## Elastic constant C33, mean nearest-neighbour distance and elastic constant C12 of crystals that contain aluminium

Below are the elastic constant C33, mean nearest-neighbour distance and elastic constant C12 of 9 crystals that contain aluminium, all calculated in the unnamed code at the PBEsol level.

| crystal | structure | C33 (GPa) | mean nearest-neighbour distance (Å) | C12 (GPa) |
|---|---|---|---|---|
| TiAl5AgMo | P4/mmm | 211.66 | 2.73 | 92.3 |
| TiAl2Rh | P-6m2 | 265.14 | 2.61 | 80.1 |
| Al3B2AsP4 | R3m | 246.21 | 2.16 | 50.7 |
| Al6Sb3As2P | P3m1 | 125.03 | 2.51 | 39.1 |
| Al4GaCo5 | P4/mmm | 303.66 | 2.45 | 144.5 |
| Zr3Al3Ag2Pd | P-62m | 184.32 | 2.67 | 86.7 |
| TiNbAl6 | P4/mmm | 256.66 | 2.70 | 96.8 |
| AlGa5SbP5 | P3m1 | 159.92 | 2.38 | 51.4 |
| Al3Co | P6_3/mmc | 300.10 | 2.41 | 138.6 |

The elastic constant C12 ranges from 39.1 GPa for Al6Sb3As2P to 144.5 GPa for Al4GaCo5. The elastic constant C12 mostly rises with the elastic constant C33: a higher elastic constant C33 tends to come with a higher elastic constant C12. The trend fails for TiAl2Rh against TiAl5AgMo. With the higher elastic constant C33 (265.14 GPa against 211.66 GPa), TiAl2Rh has the lower elastic constant C12 (80.1 GPa against 92.3 GPa). Mean elastic constant C12: 47.1 GPa for the 3 crystals that contain phosphorus, 106.5 GPa for the rest. Whether every crystal here can be made is not shown by such calculations, and some exist only on paper.